Below you will find mean nearest-neighbour distance, work function and surface energy of 17 films with (010) faces. The numbers come from PBEsol calculations run in Quantum ESPRESSO 7.5.

| crystal | crystal structure | film | mean nearest-neighbour distance (Å) | work function (eV) | surface energy (J/m²) |
|---|---|---|---|---|---|
| SrScSi2Sn2(010) | Amm2 | 8.5 Å | 2.8313 | 3.6 | 0.641 |
| Ge2Sb2Te5(010) | Cm | 9.0 Å | 2.7936 | 4.7 | 0.282 |
| Ta2W2Mo(010) | Cm | 9.0 Å | 2.6810 | 4.8 | 3.166 |
| WMo(010) | Cmmm | 8.9 Å | 2.6601 | 4.8 | 3.366 |
| WMo2(010) | Fmmm | 6.7 Å | 2.6558 | 4.9 | 3.350 |
| TaW(010) | Cmme | 4.6 Å | 2.6513 | 4.7 | 3.099 |
| InS(010) | Pnnm | 5.3 Å | 2.6400 | 4.5 | 0.606 |
| Al3Cu(010) | C2/m | 4.2 Å | 2.6352 | 4.4 | 1.263 |
| Ta2AsP(010) | Imm2 | 8.5 Å | 2.5120 | 4.8 | 2.887 |
| FeCo(010) | Cmmm | 15.9 Å | 2.3976 | 5.1 | 2.630 |
| Ru2P(010) | Pnma | 7.7 Å | 2.3137 | 5.0 | 2.437 |
| NbVS4(010) | Cmmm | 12.4 Å | 2.3001 | 5.4 | 0.400 |
| TiVS2(010) | Pmc2_1 | 5.8 Å | 2.2976 | 3.0 | 1.891 |
| Zr2VCN2(010) | Imm2 | 9.0 Å | 2.1157 | 3.0 | 1.375 |
| HfTiN(010) | Cmmm | 7.5 Å | 2.1068 | 3.6 | 2.823 |
| Ta3CN2(010) | Amm2 | 18.3 Å | 2.0602 | 4.5 | 3.483 |
| FeNiB(010) | Ima2 | 5.0 Å | 2.0010 | 4.1 | 3.237 |

For surface energy, the range runs from 0.282 J/m² for Ge2Sb2Te5(010) up to 3.483 J/m² for Ta3CN2(010). There is no obvious pattern connecting mean nearest-neighbour distance with surface energy in the table.

For surface energy, the mean is 0.966 J/m² across the 3 crystals that contain sulfur and 2.431 J/m² across the others. Close mean nearest-neighbour distance values do not guarantee close surface energy values. NbVS4(010) and TiVS2(010) sit at 2.3001 Å and 2.2976 Å for mean nearest-neighbour distance, but at 0.400 J/m² and 1.891 J/m² for surface energy.